Density of states near the Fermi level, maximum shift of a host atom and outward shift of the neighbours across point defects in crystals that contain silicon

The table lists density of states near the Fermi level, maximum shift of a host atom and outward shift of the neighbours for 20 point defects in crystals that contain silicon. All values were calculated with PBEsol in VASP 6.6.1.

| crystal | crystal structure | defect | DOS within 0.4 eV of the Fermi level (states/eV per atom) | max. shift of a host atom (Å) | mean outward shift of neighbours (Å) |
|---|---|---|---|---|---|
| Zr4Co7Si6 | Im-3m | Si-on-Co antisite (6-fold site), cell of 34 atoms | 0.6 | 0.08 | 0.08 |
| HfTiNb2Si4 | R3m | Hf vacancy, cell of 31 atoms | 0.6 | 0.22 | -0.21 |
| CaNi4Si2Pb | P-6m2 | Si-on-Pb antisite, cell of 32 atoms | 0.6 | 0.24 | -0.19 |
| WMoSiC | P3m1 | C vacancy, cell of 35 atoms | 0.5 | 0.08 | 0.04 |
| HfTi3Si4 | Pm | Si vacancy (site 4 of 4), cell of 31 atoms | 0.5 | 0.10 | -0.03 |
| Ti2NiPdSi4 | Pm | Pd-on-Si antisite (next to 2 Ni, 1 Pd, 3 Si and 4 Ti), cell of 32 atoms | 0.5 | 0.16 | 0.03 |
| Ni2Si | Pnma | Si-on-Ni antisite (site 1 of 2), cell of 24 atoms | 0.4 | 0.21 | 0.00 |
| TaNiSi | half-Heusler | Ta vacancy, cell of 23 atoms | 0.4 | 0.08 | 0.04 |
| LaMg4Si3 | P4/mmm | Si vacancy (8-fold site), cell of 31 atoms | 0.3 | 0.09 | -0.09 |
| SiGe2Sn3 | P3m1 | Ge vacancy (next to 1 Ge and 3 Sn), cell of 23 atoms | 0.3 | 0.51 | -0.45 |
| ZrCuSiAs | P4/nmm | Zr vacancy, cell of 31 atoms | 0.3 | 0.09 | -0.07 |
| TaSiC2 | P6_3mc | Ta vacancy, cell of 31 atoms | 0.3 | 0.10 | 0.07 |
| ZrCuSiP | P4/nmm | Zr vacancy, cell of 31 atoms | 0.3 | 0.06 | -0.04 |
| Si7C | Amm2 | Si vacancy (site 3 of 5), cell of 31 atoms | 0.2 | 0.60 | 0.59 |
| PdPtSi2 | P2_1/m | Si vacancy (site 2 of 2), cell of 31 atoms | 0.2 | 0.15 | -0.01 |
| Si2Sn | P3m1 | Sn vacancy (site 2 of 4), cell of 35 atoms | 0.2 | 0.82 | -0.75 |
| SiC | Imm2 | Si-on-C antisite (site 1 of 3), cell of 30 atoms | 0.2 | 0.54 | 0.30 |
| WSi2 | I4/mmm | W vacancy, cell of 26 atoms | 0.2 | 0.04 | -0.03 |
| Si5C | P-6m2 | Si-on-C antisite, cell of 36 atoms | 0.1 | 0.32 | 0.32 |
| Si2GeC | R3m | Ge-on-Si antisite (next to 1 C), cell of 28 atoms | 0.1 | 0.06 | 0.04 |

The maximum shift of a host atom ranges from 0.04 Å for the W vacancy in WSi2 to 0.82 Å for the Sn vacancy in Si2Sn. In this table, maximum shift of a host atom and density of states near the Fermi level show no clear relation.